Table of formation energy and band gap: crystals of space group P2/m that contain lead

The table collects calculated formation energy and band gap for 6 crystals of space group P2/m that contain lead. The method was PBE, and the program GPAW 26.7.0. Unlike the other columns, the mean atomic mass was not calculated but taken from the formula.

| crystal | formation energy (eV/atom) | mean atomic mass (u) | band gap (eV) |
|---|---|---|---|
| MgZnPb6Se8 | -0.59 | 122.79 | 0.26 |
| SnPbP2 | 0.02 | 96.96 | 0.00 |
| Pb6Se5S | -0.56 | 139.18 | 0.37 |
| Si5Pb | 0.20 | 57.94 | 0.00 |
| ZnCdPb6Se8 | -0.51 | 128.30 | 0.44 |
| ZnSnPb6Te8 | -0.34 | 153.01 | 0.17 |

Among the crystals listed, 3 contain selenium. Their band gap averages 0.36 eV, compared with 0.06 eV for the others. There is a tendency for formation energy and band gap to run in opposite directions: a higher formation energy generally comes with a smaller band gap. Compare ZnCdPb6Se8 with MgZnPb6Se8. The formation energy of ZnCdPb6Se8 is -0.51 eV/atom, that of MgZnPb6Se8 -0.59 eV/atom, and yet the band gap of ZnCdPb6Se8 (0.44 eV) is larger than that of MgZnPb6Se8 (0.26 eV).

Calculations with PBE generally underestimate band gaps compared with measurement.